The table lists the lattice parameters a of 12 crystals of space group P3m1, calculated with PBE+D3(BJ) in GPAW. Unlike the other columns, the mean atomic mass comes from the formula alone and was not calculated.

| crystal | mean atomic mass (u) | a (Å) |
|---|---|---|
| In3Ag7 | 110.0 | 2.9907 |
| Nb4Te3Se5 | 95.8 | 3.4957 |
| AgSbI2Cl2 | 92.4 | 4.3011 |
| TiSn2Se5S | 79.1 | 3.7017 |
| V2Sn3Se8S2 | 76.9 | 3.6590 |
| Mg2IBr3 | 69.2 | 3.9064 |
| Ga2In2SeS3 | 68.0 | 3.7697 |
| Ga3SbP2 | 65.5 | 4.0296 |
| AlGa2SbP2 | 58.4 | 4.0206 |
| Ti3VSe3S5 | 49.3 | 3.3216 |
| AlGa2P3 | 43.2 | 3.8739 |
| AlAgNF | 42.0 | 3.5101 |

With 4.3011 Å, the lattice parameter a of AgSbI2Cl2 is the largest in the table. The lattice parameter a of In3Ag7, 2.9907 Å, is the smallest. No clear connection between the lattice parameter a and the mean atomic mass can be read from this table.

A mean lattice parameter a of 4.1171 Å is found for the 3 crystals that contain antimony, against 3.5810 Å for the remaining ones. Although Nb4Te3Se5 and AlAgNF are nearly equal in lattice parameter a, 3.4957 Å against 3.5101 Å, they differ clearly in mean atomic mass, 95.8 u against 42.0 u.

Whether every crystal here can be made is not something these calculations answer, and some exist only on paper.